Data set on crystals of four elements, with Debye temperature and bulk modulus

Listed are 11 crystals of four elements with their Debye temperature and bulk modulus, as calculated in UPET 0.3.1 with PET-OMat-S.

```
crystal      structure  elastic Debye temperature (K)  bulk modulus (GPa)
CrMo3CN3            Pm                         720.41               341.6
HfTi2CN2          Imm2                         668.65               251.1
La2ZnSiO6       P4/mmm                         518.15               169.4
ZrHf3Nb2N6        P3m1                         500.63               253.1
TaNb2Al7Ni2         Cm                         479.11               134.3
Ga8SbAs2P5         R3m                         350.32                64.1
Ti2Al2Cu3Ag         Pm                         346.25               117.8
InB2Sb2As         Imm2                         337.49                74.6
Zn3Cd5SeS7        P3m1                         245.91                55.2
Th3Co3Sn2Pb       Amm2                         240.08               104.5
Zn2Cd9HgS12         Cm                         227.58                54.4
```

Where the bulk modulus was higher, the Debye temperature was mostly higher too. Th3Co3Sn2Pb and Ga8SbAs2P5 did not fit the tendency. Th3Co3Sn2Pb had the higher bulk modulus, 104.5 GPa against 64.1 GPa, and still the lower Debye temperature, 240.08 K against 350.32 K. The bulk modulus ranged from 54.4 GPa for Zn2Cd9HgS12 to 341.6 GPa for CrMo3CN3. A mean bulk modulus of 281.9 GPa was found for the 3 crystals that contain nitrogen, and of 96.8 GPa for the others.